**Calculated values for crystals that contain chromium: maximum atomic spin moment and band gap on the k-point mesh**

Collected below are the maximum atomic spin moment and band gap on the k-point mesh of 19 crystals that contain chromium, obtained from r2SCAN calculations carried out with VASP 6.6.1. The structures used here are those obtained from a preceding relaxation with PBE+U. A gap below 0.1 eV counts as zero. As for the mean atomic mass, it follows from the formula alone and is not a product of the calculations.

| crystal | mean atomic mass (u) | max. spin moment of an atom (μB) | gap on the k-point mesh (eV) |
|---|---|---|---|
| CrFeAg2F7 (Imma) | 41.5 | 3.75 | 0.0 |
| Cr2AuO4 (spinel) | 52.1 | 2.83 | 0.0 |
| Ba2LaCr3O8 (P4/mmm) | 49.8 | 2.72 | 0.0 |
| KCr7O12 (R-3) | 29.8 | 3.01 | 0.0 |
| Na2HfCr3O8 (R-3m) | 36.3 | 2.71 | 0.0 |
| Cr3PbO4F6 (Fm-3m) | 38.7 | 2.46 | 0.0 |
| LiCrAgF6 (P-31c) | 31.2 | 2.73 | 0.0 |
| Ti2CrNiO6 (R3) | 30.2 | 3.19 | 0.0 |
| La3Cr5PbO14 (P321) | 48.2 | 2.84 | 0.2 |
| Y2CrCoO6 (P2_1/c) | 38.5 | 2.81 | 0.2 |
| CrCdO3 (Pnma) | 42.5 | 2.01 | 0.4 |
| Cs3RbCr2O5 (Cm) | 60.7 | 2.76 | 0.5 |
| Cr3FeAg4O8 (R-3m) | 48.2 | 4.08 | 0.7 |
| RbCrF5 (P1) | 33.2 | 1.97 | 0.8 |
| MgCrBO4 (Ccc2) | 21.6 | 2.75 | 1.8 |
| CrBiO3 (Pnma) | 61.8 | 2.82 | 2.1 |
| Mg3MnCr8O16 (Cm) | 28.6 | 4.44 | 2.3 |
| LiCr2PbF9 (C2/c) | 37.6 | 2.86 | 2.5 |
| BaCrAgF6 (P-31c) | 45.7 | 2.88 | 3.1 |

The band gap on the k-point mesh gives little indication of the maximum atomic spin moment here. Of the crystals listed, Mg3MnCr8O16 has the largest maximum atomic spin moment, at 4.44 μB, and RbCrF5 the smallest, at 1.97 μB.